Crystals of space group P3m1 that contain nitrogen with their calculated formation energy, density and mean nearest-neighbour distance

Below are 11 crystals of space group P3m1 that contain nitrogen with their formation energy, density and mean nearest-neighbour distance. The values come from PBE calculations run in Quantum ESPRESSO.

```
crystal      formation energy (eV/atom)  density (g/cm³)  mean nearest-neighbour distance (Å)
Ga3In3B2N8                        0.000            6.021                                 1.85
Al3Ga2In3N8                      -0.504            5.462                                 1.98
TaMo5N6                          -0.261            8.472                                 1.98
Nb2CN                            -0.377            6.420                                 2.03
Sc2GaN3                          -1.232            4.118                                 2.04
ZnIn6GeN8                         0.068            6.543                                 2.04
ScInN2                           -0.785            5.127                                 2.13
TaMo7N8                          -0.500            9.825                                 2.16
HfTiCN                           -1.141            9.425                                 2.21
Hf2TiCN2                         -1.492           10.857                                 2.22
Hf5NbCN5                         -1.506           12.611                                 2.26
```

There is a broad trend in the table. A larger mean nearest-neighbour distance tends to go with a lower formation energy, though not in every case. Not every crystal fits. ZnIn6GeN8 has the larger mean nearest-neighbour distance (2.04 Å, against 1.98 Å for Al3Ga2In3N8) but the higher formation energy (0.068 eV/atom, against -0.504 eV/atom). TaMo7N8 and Sc2GaN3 also go against the tendency. TaMo7N8 has the larger mean nearest-neighbour distance (2.16 Å against 2.04 Å), yet its formation energy is higher than that of Sc2GaN3: -0.500 eV/atom against -1.232 eV/atom. At one end of the mean nearest-neighbour distance column stands Hf5NbCN5 with 2.26 Å. At the other end stands Ga3In3B2N8 with 1.85 Å. Compare Nb2CN and Sc2GaN3. Their mean nearest-neighbour distances nearly match at 2.03 Å and 2.04 Å, while their formation energies are -0.377 eV/atom and -1.232 eV/atom.